## Calculated densities of states near the Fermi level of crystals of three elements

This table holds calculated densities of states near the Fermi level for 15 crystals of three elements. The method is WC, and the program is FLEUR MaX-R8.1. Before these calculations, each structure was relaxed with PBE. Mean atomic mass comes from the formula, not from the calculations.

```
crystal          structure  mean atomic mass (u)  DOS within 0.2 eV of the Fermi level (states/eV per atom)
VNi2Sn             Heusler                 71.76                                                       1.22
Si4GeSn3                Cm                 67.64                                                       0.04
SrAuSi3               I4mm                 73.77                                                       0.26
ZrTiGe2             Pmn2_1                 71.09                                                       0.30
Pt6SbP                I4mm                165.40                                                       0.42
ZnIr2Si2             P-3m1                101.20                                                       0.31
RuPbO3    cubic perovskite                 71.25                                                       0.56
Zn4P2S              P4/mmm                 50.79                                                       0.30
Ni2CuSn            Heusler                 74.91                                                       0.57
MnMoGe2               P2_1                 74.04                                                       0.61
Hf3InN4              Pm-3m                 88.29                                                       0.28
Ni2SiGe             P4/mmm                 54.53                                                       0.57
TaAlB4                Pmmm                 41.86                                                       0.21
HfWSi4                F222                 79.11                                                       0.26
Mn2Cr2C             P4/mmm                 45.18                                                       1.14
```

The highest density of states near the Fermi level belongs to VNi2Sn (1.22 states/eV per atom), the lowest to Si4GeSn3 (0.04 states/eV per atom). Here density of states near the Fermi level says little about mean atomic mass. For the 3 crystals that contain nickel, the mean density of states near the Fermi level comes to 0.79 states/eV per atom. The remaining crystals give 0.39 states/eV per atom.